We calculate the band gaps of 10 crystals of three elements with WC in GPAW, and the table below gives the results. A relaxation with r2SCAN provides the crystal structures for these calculations. We add the mean atomic mass from the formula. It is not a result of the calculations.

| crystal | band gap (eV) | mean atomic mass (u) |
|---|---|---|
| MgTiO3 (P4mm) | 2.901 | 24.0 |
| ZnSnO2 (Pmmn) | 0.499 | 54.0 |
| HfSn3O8 (P2) | 2.274 | 55.2 |
| LaTaO4 (P-4m2) | 1.991 | 64.0 |
| TaBiO4 (P-4m2) | 1.114 | 75.7 |
| TiTaC (P3m1) | 0.000 | 80.3 |
| TiW2Si3 (Cm) | 0.000 | 83.3 |
| CuPdSn2 (R3) | 0.000 | 101.8 |
| Hf7TaSi8 (Pmmm) | 0.000 | 103.4 |
| GePb3Te4 (P4/mmm) | 0.510 | 150.6 |

- The 5 crystals that contain oxygen have a mean band gap of 1.756 eV, the others one of 0.102 eV.
- As a tendency, the table pairs a larger band gap with a lower mean atomic mass.
- GePb3Te4 and TiTaC go against this tendency: GePb3Te4 has the larger band gap (0.510 eV against 0.000 eV), yet its mean atomic mass is higher, 150.6 u against 80.3 u.
- A second exception involves LaTaO4 and ZnSnO2: LaTaO4 has the larger band gap (1.991 eV against 0.499 eV), yet its mean atomic mass is higher than that of ZnSnO2 (64.0 u against 54.0 u).